# Table of density, formation energy and volume per atom for crystals of space group Pmna

Listed below are 7 crystals of space group Pmna with their density, formation energy and volume per atom, as obtained from PET-OMAD-S calculations in UPET 0.3.1.

| crystal | density (g/cm³) | formation energy (eV/atom) | volume per atom (Å³) |
|---|---|---|---|
| HgTe5 | 7.49 | 0.0950 | 30.974 |
| CdTe5 | 6.78 | 0.0740 | 30.637 |
| ZnTe5 | 7.05 | 0.1027 | 27.607 |
| SnSb | 7.25 | 0.0366 | 27.555 |
| ScTaPb2S6 | 6.24 | -0.9649 | 22.168 |
| SiGe | 3.93 | 0.0080 | 21.264 |
| ZrTiTa2W2 | 13.68 | 0.1731 | 17.577 |

Crystals with a higher formation energy tend to have a higher density as well. Against this tendency, the density of CdTe5 (6.78 g/cm³) is lower than that of SnSb (7.25 g/cm³), even though the formation energy of CdTe5 (0.0740 eV/atom) is higher than that of SnSb (0.0366 eV/atom).

Among the listed crystals, the density of ZrTiTa2W2 is highest and that of SiGe is lowest, with 13.68 g/cm³ and 3.93 g/cm³ respectively. The series ZnTe5 7.05 g/cm³, CdTe5 6.78 g/cm³, HgTe5 7.49 g/cm³ differs only in one element, taken from successive periods of the same group. The density changes direction along the series.